## Calculated elastic constant C11, elastic constant C44 and Young's modulus of crystals of space group P4mm

8 crystals of space group P4mm listed. Their elastic constant C11, elastic constant C44 and Young's modulus were calculated with PBE, run in the unnamed plane-wave code.

```
crystal    C11 (GPa)  C44 (GPa)  Young's modulus (GPa)
Hf3TiC2N2      487.8     172.18                    449
Hf2Si2PBr      210.6      76.86                    137
Hf2Si2PCl      213.9      80.37                    188
TiAlCu2        151.7      95.09                    112
Hf2Sn2PI       139.0      13.31                     84
Ti2CuAg        167.4      82.56                    143
Hf2Si2PI       198.6      33.90                    105
La2SbBrF2       92.8      11.19                     51
```

Sorting by Young's modulus roughly sorts by elastic constant C11 too. A higher Young's modulus mostly goes with a higher elastic constant C11. TiAlCu2 is an exception with respect to Hf2Si2PI. Its Young's modulus is higher (112 GPa against 105 GPa), but its elastic constant C11 is lower (151.7 GPa against 198.6 GPa).

Young's modulus runs from 51 GPa for La2SbBrF2 up to 449 GPa for Hf3TiC2N2. Of these crystals, 3 contain titanium. Their Young's moduli average 235 GPa, against 113 GPa for the others. Young's modulus along one group of the periodic table: Hf2Si2PCl 188 GPa, Hf2Si2PBr 137 GPa, Hf2Si2PI 105 GPa. Steady fall.